### Young's modulus, volume per atom and elastic constant C13 of crystals that contain bismuth

Below are Young's modulus, volume per atom and elastic constant C13 for 8 crystals that contain bismuth. Every value is a calculated result. The calculations used PBE+D3(BJ) and were run in VASP.

```
crystal      structure  Young's modulus (GPa)  volume per atom (Å³)  C13 (GPa)
SnBi2Sb2Te7      P-3m1                     65                 32.26         30
Bi2S2O          P4/nmm                     83                 21.60         38
InBi            P4/nmm                     56                 29.49         29
Bi2Te2O         P4/nmm                     47                 27.78         38
BiSbI6            P312                     16                 41.42          5
BiSbS3             R3m                     61                 24.52         21
Bi2Se2O         P4/nmm                     65                 23.83         39
BiAsTeSe2          R3m                     67                 26.63         28
```

Crystals with a larger volume per atom mostly have a lower Young's modulus. Compare SnBi2Sb2Te7 with Bi2Te2O. The volume per atom is 32.26 Å³ for SnBi2Sb2Te7 and 27.78 Å³ for Bi2Te2O, so it is larger for SnBi2Sb2Te7. The Young's modulus is 65 GPa for SnBi2Sb2Te7 and 47 GPa for Bi2Te2O, which is higher for SnBi2Sb2Te7. The series Bi2S2O 83 GPa, Bi2Se2O 65 GPa, Bi2Te2O 47 GPa replaces one element by the next one down its group. Each step lowers the Young's modulus.